# Calculated mean nearest-neighbour distance and surface energy of films with (001) faces

Calculated values (LDA, SIESTA) of the mean nearest-neighbour distance and surface energy are tabulated for 7 films with (001) faces.

| crystal | crystal structure | film | mean nearest-neighbour distance (Å) | surface energy (J/m²) |
|---|---|---|---|---|
| CuAuSn(001) | I4/mmm | 19.2 Å | 2.670 | 1.0 |
| Ca2CuO3(001) | Immm | 18.1 Å | 2.029 | 1.1 |
| TaC(001) | rock salt | 13.4 Å | 2.155 | 2.0 |
| IrO2(001) | rutile | 6.4 Å | 1.892 | 3.2 |
| BaSi(001) | Cmcm | 4.1 Å | 2.801 | 0.8 |
| CdO(001) | rock salt | 14.1 Å | 2.320 | 1.0 |
| SrF2(001) | Pnma | 3.7 Å | 2.334 | 0.7 |

Where the mean nearest-neighbour distance is larger, the surface energy is mostly lower. Against the tendency, the surface energy of CuAuSn(001) is higher than that of SrF2(001) (1.0 J/m² against 0.7 J/m²), although CuAuSn(001) has the larger mean nearest-neighbour distance (2.670 Å against 2.334 Å). The largest mean nearest-neighbour distance in the table is found for BaSi(001) (2.801 Å), the smallest for IrO2(001) (1.892 Å).